**Results for crystals that contain chlorine (volume per atom and density)**

What follows are calculated volume per atom and density for 7 crystals that contain chlorine. I did the calculations in SevenNet at the SevenNet-l3i5 level. The mean atomic mass is not something I calculated. It follows directly from the formula.

```
crystal,structure,volume per atom (Å³),mean atomic mass (u),density (g/cm³)
KTlCl2,P4/mmm,34.0,79,3.838
CsCu2Cl3,Cmcm,27.3,61,3.716
Mg4AsCl5,P-62m,25.6,35,2.265
CaCl2,fluorite,25.6,37,2.401
Na4MgCdCl8,P2/m,23.8,37,2.550
Na2MnCl4,Pbam,23.2,35,2.482
Mg2PCl,P3m1,21.5,29,2.219
```

As far as I can see, volume per atom and mean atomic mass tend to rise together here. An exception I noticed is Mg4AsCl5: its volume per atom of 25.6 Å³ is above the 23.8 Å³ of Na4MgCdCl8, but its mean atomic mass, 35 u, is lower than the 37 u I get for Na4MgCdCl8. Of all the crystals here, KTlCl2 has the largest volume per atom, 34.0 Å³, and Mg2PCl the smallest volume per atom, 21.5 Å³.